I computed transverse speed of sound and longitudinal speed of sound for 16 crystals of space group Pm that contain arsenic with PET-MAD-S 1.6, using UPET 0.3.1. The results are in the table.

| crystal | transverse speed of sound (km/s) | longitudinal speed of sound (km/s) |
|---|---|---|
| Al3Ga2In5Sb6As4 | 2.2 | 4.073 |
| GaIn2Sb2As | 2.1 | 3.793 |
| Ga4SbAs2P | 2.8 | 4.745 |
| Ga4In2As5P | 2.6 | 4.566 |
| Al2In2SbAs3 | 2.4 | 4.465 |
| Al2In2BiAs3 | 2.3 | 4.123 |
| Al2In2As3P | 2.8 | 4.911 |
| TaNbAsP | 3.2 | 5.600 |
| Al5InSbAs5 | 2.9 | 5.080 |
| Al6SbAs2P3 | 3.5 | 6.179 |
| Al5InAs5P | 3.1 | 5.494 |
| Al4Sb2AsP | 3.1 | 5.342 |
| In8Sb3As5 | 2.0 | 3.773 |
| Al5InSb5As | 2.4 | 4.431 |
| AlIn5As4P2 | 2.4 | 4.434 |
| Al4Ga2In2As5N3 | 3.1 | 5.542 |

The transverse speed of sound is highest for Al6SbAs2P3, with 3.5 km/s, and lowest for In8Sb3As5, with 2.0 km/s. The transverse speed of sound and the longitudinal speed of sound tend to rise together in this table. Averaged over the 12 crystals that contain indium, the transverse speed of sound is 2.5 km/s. For the others it is 3.1 km/s.